Below are the formation energy and mean nearest-neighbour distance of 15 crystals that contain nickel. They were calculated, not measured. The method was PBE, and the program was VASP. Mean atomic masses come from the formulas alone. No calculation was needed for them.

| crystal | structure | formation energy (eV/atom) | mean atomic mass (u) | mean nearest-neighbour distance (Å) |
|---|---|---|---|---|
| CoNiCuMo | I-4m2 | 0.11 | 69 | 2.538 |
| Cd2Ni6HgPb3 | P-6m2 | 0.04 | 117 | 2.672 |
| Ni3Cu5 | P2/m | 0.03 | 62 | 2.518 |
| Mn6FeNi7 | P4/mmm | -0.03 | 57 | 2.516 |
| Co2NiPtAs2 | P-62m | -0.06 | 87 | 2.380 |
| Co2NiGe6 | P-3m1 | -0.16 | 68 | 2.445 |
| MnNiSb | half-Heusler | -0.21 | 78 | 2.559 |
| La2Ni5Cu5 | Amm2 | -0.26 | 74 | 2.552 |
| Ni3IrGe4 | P2_1/m | -0.31 | 82 | 2.388 |
| CoNiRu2Si8 | P2/m | -0.34 | 45 | 2.337 |
| Co3Ni5Si8 | Pm | -0.52 | 43 | 2.283 |
| TiCo2NiSi2 | Pmn2_1 | -0.61 | 47 | 2.337 |
| ZrNiSi2 | Pmn2_1 | -0.64 | 52 | 2.466 |
| MgNi2O4 | I4_1/a | -1.34 | 29 | 1.908 |
| Ti3NiO6 | R3 | -2.52 | 30 | 1.942 |

The formation energy ranges from -2.52 eV/atom for Ti3NiO6 to 0.11 eV/atom for CoNiCuMo. Where the mean nearest-neighbour distance is larger, the formation energy is mostly higher too. MnNiSb and Ni3Cu5 go against this tendency. MnNiSb has the larger mean nearest-neighbour distance, 2.559 Å against 2.518 Å. Yet its formation energy is lower, -0.21 eV/atom against 0.03 eV/atom.